Calculated band gaps are given for 9 crystals that contain phosphorus, using PBEsol as implemented in ABINIT. The formula alone determines the mean atomic mass listed in the table. Compared with measurements, PBEsol usually gives band gaps that are too small.

| crystal | structure | band gap (eV) | mean atomic mass (u) |
|---|---|---|---|
| GaIn5As5P | P3m1 | 0.000 | 87 |
| GaInAsP | Pmn2_1 | 0.452 | 73 |
| Ga5As3P2 | R3m | 0.812 | 64 |
| InP | P4/mmm | 0.000 | 73 |
| MoP | NiAs type | 0.000 | 63 |
| AlIn3AsP3 | Aem2 | 0.818 | 67 |
| Al2GaP3 | Imm2 | 1.458 | 36 |
| Ca3PCl3 | Pm-3m | 1.655 | 37 |
| Al3GaIn2P6 | Cm | 1.282 | 47 |

A higher mean atomic mass mostly goes with a smaller band gap, though not in every case. Compared with MoP, GaInAsP has a higher mean atomic mass (73 u versus 63 u) and yet a larger band gap (0.452 eV versus 0.000 eV). A mean band gap of 1.186 eV is found for the 3 crystals that contain aluminium. The remaining crystals average 0.487 eV.